## Minimum direct gap and mean nearest-neighbour distance for a set of crystals that contain lithium

The table lists the minimum direct gap and mean nearest-neighbour distance of 7 crystals that contain lithium, calculated with PBE in VASP 6.6.1. The column for mean atomic mass is derived from the formula rather than from the calculations.

```
crystal              minimum direct gap (eV)  mean atomic mass (u)  mean nearest-neighbour distance (Å)
K3Li3AsP (R3m)                          1.16                  30.5                                2.801
LiInS2 (Pna2_1)                         2.22                  46.5                                2.464
Li6Br3N (C2/m)                          2.41                  29.5                                2.119
Li6MoO6 (R-3)                           2.55                  18.0                                1.924
Li2MgSiS4 (Pmn2_1)                      3.38                  24.3                                2.245
KLiTaNbO6 (C2)                          3.80                  41.6                                2.045
Li2Sc2SiGe3O12 (P1)                     3.97                  27.1                                1.785
```

Crystals with a larger minimum direct gap tend to have a smaller mean nearest-neighbour distance. The trend does not hold everywhere. Compared with Li6Br3N, Li2MgSiS4 has a larger minimum direct gap (3.38 eV against 2.41 eV), but its mean nearest-neighbour distance is larger (2.245 Å against 2.119 Å).